For 14 crystals that contain germanium we have calculated the band gaps with rev-vdW-DF2, using VASP 6.6.1, and the results are collected in the following table. A word on the structures: they were relaxed with r2SCAN+rVV10 before the calculations reported here. The mean atomic mass needs no calculation of this kind, since the formula determines it.

\begin{tabular}{lrrr}
\hline
crystal & structure & mean atomic mass (u) & band gap (eV) \\
\hline
YGa3GeTe7 & P3m1 & 105.3 & 0.00 \\
ScGa3GeTe7 & P3m1 & 101.7 & 0.00 \\
ZnGe4PbN2 & P-6m2 & 73.9 & 0.00 \\
Ga3GeBiTe7 & P3m1 & 115.3 & 0.00 \\
Ga3InGeTe7 & P3m1 & 107.5 & 0.00 \\
MgGeSn4O6 & Pmm2 & 55.6 & 0.20 \\
Ge2Sb4Te7Se & Cm & 114.6 & 0.20 \\
GeBiSbTe4 & R3m & 130.5 & 0.32 \\
MgGe4SnO6 & Pmm2 & 44.1 & 0.43 \\
MgGe5O6 & Pmm2 & 40.3 & 0.59 \\
MgGe3Sn2O6 & Pmm2 & 48.0 & 0.84 \\
GeSnS3 & P2\_1/c & 57.5 & 1.38 \\
ZnGeO2 & P4mm & 42.5 & 1.46 \\
HfTi2GeO8 & Pmm2 & 39.6 & 2.25 \\
\hline
\end{tabular}

Crystals with a larger band gap tend to have a lower mean atomic mass, though the rule is not without exceptions. GeBiSbTe4 is an exception: its band gap is larger than that of ScGa3GeTe7 (0.32 eV against 0.00 eV), yet its mean atomic mass is higher, 130.5 u against 101.7 u. The 6 crystals that contain tellurium have a mean band gap of 0.09 eV, the others one of 0.89 eV.